**Calculated values of volume per atom, effective hole mass and formation energy for crystals that contain aluminium**

Calculations with r2SCAN+D3(BJ) in GPAW yield the volume per atom, effective hole mass and formation energy for 10 crystals that contain aluminium. These values make up the table.

| crystal | volume per atom (Å³) | hole mass (mₑ) | formation energy (eV/atom) |
|---|---|---|---|
| AlBSbAs (R3m) | 20.4 | 0.222 | −0.053 |
| Li4Al3GaC4 (P-43m) | 9.8 | 0.493 | −0.173 |
| Al4Sb3As (P3m1) | 27.3 | 0.263 | −0.291 |
| Al2BAs2P (I-4m2) | 18.8 | 0.281 | −0.314 |
| Al4SbAs3 (I-42m) | 24.1 | 0.251 | −0.494 |
| Al3InAs2P2 (P3m1) | 22.7 | 0.300 | −0.556 |
| Al2Ga6TeSe7 (P3m1) | 25.3 | 0.283 | −0.677 |
| Al4AsP3 (P3m1) | 20.9 | 0.397 | −0.690 |
| Al2SeS (P-6m2) | 23.3 | 0.595 | −0.929 |
| ScAlSe3 (P3m1) | 24.4 | 0.503 | −1.475 |

Crystals with a larger effective hole mass tend to have a lower formation energy. The tendency does not hold for Li4Al3GaC4 and Al4SbAs3. Although the effective hole mass is larger for Li4Al3GaC4, at 0.493 mₑ compared with 0.251 mₑ, its formation energy of −0.173 eV/atom is higher than the −0.494 eV/atom of Al4SbAs3. A mean effective hole mass of 0.286 mₑ holds for the 6 crystals that contain arsenic. The rest have a mean of 0.468 mₑ.

Calculations of this kind do not show whether all of these crystals can be made. Some of them exist only on paper.